## Lattice parameter c and volume per atom computed for crystals of the CdI2 type

The following table gives calculated values of lattice parameter c and volume per atom for 16 crystals of the CdI2 type. All calculations used PET-OMat-S and were run in UPET.

\begin{tabular}{lrr}
\hline
crystal & c (Å) & volume per atom (Å³) \\
\hline
In2Ni & 6.6537 & 19.59 \\
IrRu2 & 6.6351 & 14.04 \\
Co2Ag & 6.5186 & 13.28 \\
Al2Ru & 6.2569 & 15.07 \\
Co2Ru & 6.2330 & 12.09 \\
FeCo2 & 6.1503 & 11.16 \\
Co2Ni & 6.0853 & 10.80 \\
MnCo2 & 5.9795 & 10.22 \\
Sc2C & 5.6570 & 18.07 \\
NiTe2 & 5.2495 & 22.79 \\
PdTe2 & 5.1826 & 25.36 \\
Ag2O & 4.9983 & 14.66 \\
Ta2C & 4.9674 & 13.94 \\
CaSi2 & 4.9149 & 21.42 \\
V2N & 4.4228 & 10.58 \\
NbMo2 & 2.7915 & 16.53 \\
\hline
\end{tabular}

Of all entries, PdTe2 has the largest volume per atom (25.36 Å³) and MnCo2 the smallest (10.22 Å³). Knowing the lattice parameter c of a crystal in this table says little about its volume per atom.